For each of 10 films with (001) faces, the table gives net spin moment per atom and electron affinity. These are r2SCAN results obtained with VASP.

| crystal | crystal structure | film | net moment per atom (μB) | electron affinity (eV) |
|---|---|---|---|---|
| Zn2CuAs2O8(001) | P-1 | 12.6 Å | 0.1 | 6.155 |
| VO2(001) | P4_2/mnm | 4.2 Å | 0.1 | 5.038 |
| NaMoF6(001) | Fm-3m | 8.3 Å | 0.1 | 5.579 |
| Rb2CuBr2Cl2(001) | Cmce | 7.1 Å | 0.1 | 5.338 |
| NbNiO4(001) | P2/c | 5.0 Å | 0.2 | 6.566 |
| Nb2Cu3O8(001) | P-1 | 17.3 Å | 0.2 | 6.844 |
| Ta2CoO6(001) | P4_2/mnm | 4.5 Å | 0.3 | 6.930 |
| MgNiO2(001) | – | 8 Å, Ni at the surface | 0.5 | 3.638 |
| YCrO3(001) | Pnma | 5.2 Å | 0.6 | 3.323 |
| TaFeO4(001) | P2_1/c | 10.2 Å | 0.8 | 5.411 |

For these crystals, electron affinity and net spin moment per atom are not related in any evident way. The 3 crystals that contain copper have a mean net spin moment per atom of 0.1 μB, the others one of 0.4 μB.